The table collects the calculated substitution energy and maximum gap near the Fermi level of 8 scandium-doped crystals, obtained with r2SCAN as implemented in VASP.

| crystal | crystal structure | defect | substitution energy (eV) | max. gap near the Fermi level (eV) |
|---|---|---|---|---|
| CdAs2 | I4_122 | Sc-doped, cell of 24 atoms | -0.822 | 0.598 |
| Sr2ZnN2 | I4/mmm | Sc-doped, cell of 25 atoms | -0.558 | 0.813 |
| LiLa2FeO6 | R-3 | Sc-doped, cell of 40 atoms | 1.570 | 1.198 |
| BaH2 | Pnma | Sc-doped, cell of 24 atoms | 1.230 | 2.337 |
| LuVO4 | I4_1/a | Sc-doped, cell of 24 atoms | 0.785 | 2.845 |
| La2Ti2O7 | Cmc2_1 | Sc-doped, cell of 44 atoms | 2.164 | 3.322 |
| SrWO4 | I4_1/a | Sc-doped, cell of 24 atoms | 1.797 | 3.430 |
| Sr3V2O8 | R-3m | Sc-doped, cell of 52 atoms | 1.758 | 3.746 |

Values of the maximum gap near the Fermi level range from 0.598 eV for Sc-doped CdAs2 to 3.746 eV for Sc-doped Sr3V2O8. A broad positive relation between maximum gap near the Fermi level and substitution energy is seen: the crystals with a larger maximum gap near the Fermi level mostly show a higher substitution energy. An exception to this tendency is provided by Sc-doped LuVO4 and Sc-doped LiLa2FeO6: Sc-doped LuVO4 has the larger maximum gap near the Fermi level of the two (2.845 eV against 1.198 eV), yet its substitution energy (0.785 eV) is lower than that of Sc-doped LiLa2FeO6 (1.570 eV). The 5 crystals that contain oxygen have a mean maximum gap near the Fermi level of 2.908 eV, compared with 1.249 eV for the remaining crystals. Neutral defects are assumed throughout, and atoms added or removed are taken from or given to the pure elements.